Calculations with r2SCAN in VASP gave the maximum gap near the Fermi level, substitution energy and distance to the site's neighbours of 6 point defects in crystals that contain zinc, which are listed in the table.

```
crystal	crystal structure	defect	max. gap near the Fermi level (eV)	substitution energy (eV)	mean distance to neighbours (Å)
ZnCu2GeTe4	I-42m	Cd-doped, cell of 32 atoms	0.331	-0.10	2.79
LiZnP	half-Heusler	Ni-doped, cell of 48 atoms	1.255	2.30	2.40
Zn3Cd3SeS5	Cm	Al-doped, cell of 24 atoms	1.519	0.85	2.36
Zn4TeSe3	P-43m	S-doped, cell of 32 atoms	1.703	-0.93	2.35
Zn2SeS	P-4m2	Al-doped, cell of 32 atoms	2.103	1.23	2.30
ZnAl2O4	spinel	In-doped, cell of 28 atoms	3.998	4.82	2.12
```

Across the table, the distance to the site's neighbours ranged from 2.12 Å for In-doped ZnAl2O4 to 2.79 Å for Cd-doped ZnCu2GeTe4. Listed by increasing distance to the site's neighbours, the crystals were listed by decreasing maximum gap near the Fermi level.